The band gap and effective hole mass of crystals that contain antimony

The table covers 6 crystals that contain antimony. Its columns give the band gap and effective hole mass, as calculated with HISS in the unnamed plane-wave code.

```
crystal           band gap (eV)  hole mass (mₑ)
LiScRhSb (F-43m)            1.2            0.26
LiYRhSb (F-43m)             1.0            0.21
LiLuRhSb (F-43m)            1.0            0.20
AlIn6Sb7 (R3)               1.0            0.11
In6BSb7 (R3)                0.9            0.11
GaIn6Sb7 (R3)               0.8            0.09
```

Among these crystals, the effective hole mass is largest for LiScRhSb and smallest for GaIn6Sb7. The values are 0.26 mₑ and 0.09 mₑ. The band gap and the effective hole mass tend to rise together. A larger band gap usually goes with a larger effective hole mass. Averaged over the 3 crystals that contain indium, the effective hole mass is 0.10 mₑ. Averaged over the others, it is 0.22 mₑ.